**Computed mean nearest-neighbour distance and density across crystals of three elements**

Here we compare mean nearest-neighbour distance and density for 15 crystals of three elements. The values come from calculations with r2SCAN, run in VASP 6.6.1. The calculations do not give the mean atomic mass. It follows directly from the formula.

\begin{tabular}{lrrrr}
\hline
crystal & structure & mean atomic mass (u) & mean nearest-neighbour distance (Å) & density (g/cm³) \\
\hline
La3LuO6 & Pm & 68.8 & 2.314 & 7.3 \\
Ca3SiN & Pm-3m & 32.5 & 2.595 & 2.4 \\
SrPtGe3 & I4mm & 100.1 & 2.665 & 8.1 \\
TiMnO3 & R3c & 30.2 & 1.916 & 4.7 \\
ZrHfSi4 & C2/m & 63.7 & 2.557 & 6.4 \\
Pb2SbI & P3m1 & 165.8 & 3.166 & 6.7 \\
Hf2ZnO5 & Cmcm & 62.8 & 2.004 & 7.9 \\
HfPb2Se4 & I4/mmm & 129.8 & 2.673 & 7.5 \\
Hf6TiC7 & R-3m & 85.9 & 2.292 & 11.8 \\
In2Ag3Au & Pm & 125.0 & 2.923 & 11.0 \\
Pt8Si7Ge & Pm & 114.4 & 2.423 & 12.4 \\
CdSn3S4 & R-3m & 74.6 & 2.846 & 5.3 \\
GeSeS & C2 & 61.2 & 2.464 & 4.8 \\
GdPtBi & half-Heusler & 187.1 & 2.920 & 12.2 \\
NaSrIn2 & Heusler & 85.1 & 3.381 & 4.7 \\
\hline
\end{tabular}

Of all the crystals here, Pt8Si7Ge has the highest density. Its value is 12.4 g/cm³. The lowest density is that of Ca3SiN, 2.4 g/cm³. There is a tendency here. Crystals with a higher density mostly show a higher mean atomic mass too. Hf6TiC7 goes against this. Its density is higher than that of Pb2SbI, 11.8 g/cm³ against 6.7 g/cm³. Yet its mean atomic mass is lower: 85.9 u against 165.8 u. Why is Pb2SbI less dense than Hf6TiC7? Its atoms are heavier, but they take up more room. The volume per atom is 41.2 Å³ for Pb2SbI and 12.1 Å³ for Hf6TiC7. Since density is mass over volume per atom, the larger volume decides it. Another case goes against the trend. Compare Hf2ZnO5 with NaSrIn2. For density, Hf2ZnO5 leads with 7.9 g/cm³, while NaSrIn2 has 4.7 g/cm³. For mean atomic mass, the order does not follow: Hf2ZnO5 has 62.8 u, NaSrIn2 has 85.1 u, so the value for Hf2ZnO5 is lower. Although its atoms are heavier, NaSrIn2 is less dense than Hf2ZnO5. The reason lies in the volumes. Each atom in NaSrIn2 takes up 29.8 Å³, each in Hf2ZnO5 only 13.2 Å³. Dividing mean atomic mass by volume per atom gives the density. Split the table in two. The 3 crystals that contain platinum average 10.9 g/cm³ in density, the others 6.7 g/cm³.